Crystals of space group C2/m compared by formation energies

We calculated the formation energies for 15 crystals of space group C2/m, using PBE in VASP, and collected the results in the table that follows. We didn't calculate the mean atomic mass. You can read it off the chemical formula.

| crystal | formation energy (eV/atom) | mean atomic mass (u) |
|---|---|---|
| Ga3InN4 | 0.13 | 48 |
| Tm2CoGePb | −0.50 | 135 |
| NiPtW2 | 0.06 | 155 |
| Zr4TiC5 | −0.88 | 47 |
| Sb4PClO4 | −0.88 | 62 |
| Tb2Cr17B2 | 0.15 | 58 |
| AlGaIn2Cd2O8 | −1.72 | 49 |
| Ti2Nb5 | 0.01 | 80 |
| Na6ZnAl2 | 0.10 | 29 |
| AgAuPd2 | −0.07 | 129 |
| NaSc2AgO4 | −2.50 | 36 |
| Ba3CdFe2O6 | −1.83 | 61 |
| SrCa5 | 0.01 | 48 |
| Fe11Mo6B5 | −0.15 | 57 |
| FeGe | −0.10 | 64 |

Knowing the formation energy of a crystal here doesn't tell you much about its mean atomic mass, since the two aren't related in any obvious way. Averaged over the 4 crystals that contain oxygen, the formation energy is −1.73 eV/atom. For the remaining ones it is −0.11 eV/atom.